For 11 point defects in crystals that contain indium, the change in volume per atom and maximum atomic spin moment were calculated with PBEsol in the unnamed plane-wave code. The values are collected in the following table.

| crystal | crystal structure | defect | change in volume (%) | max. spin moment of an atom (μB) |
|---|---|---|---|---|
| ScAl2InO6 | R3 | Zn-doped, cell of 40 atoms | 1.86 | 0.11 |
| InCuO2 | R-3m | Hg-doped, cell of 28 atoms | 1.54 | 0.10 |
| Al2GaInO6 | Cm | Zn-doped, cell of 30 atoms | 1.34 | 0.15 |
| Al3GaIn2N6 | Cm | C-doped, cell of 36 atoms | 0.89 | 0.30 |
| ScInCdO4 | R3m | N-doped, cell of 28 atoms | 0.70 | 0.54 |
| Li2In2SeS3 | C2 | 8.33% P | 0.48 | 0.40 |
| CrIn2TeO8 | Cmmm | N-doped, cell of 24 atoms | 0.34 | 1.69 |
| MgIn4HgS8 | F-43m | Au-doped, cell of 56 atoms | -0.59 | 0.16 |
| YAlGaInO6 | R3 | Zn-doped, cell of 40 atoms | -0.92 | 0.10 |
| TaInO4 | P2/c | 25% Zn | -1.53 | 0.10 |
| InNi3 | Cu3Au type | Mn-doped, cell of 32 atoms | -1.83 | 2.84 |

No clear trend connects the change in volume per atom with the maximum atomic spin moment among these crystals. Of all entries, Zn-doped ScAl2InO6 shows the largest change in volume per atom and Mn-doped InNi3 the smallest, with values of 1.86 % and -1.83 %.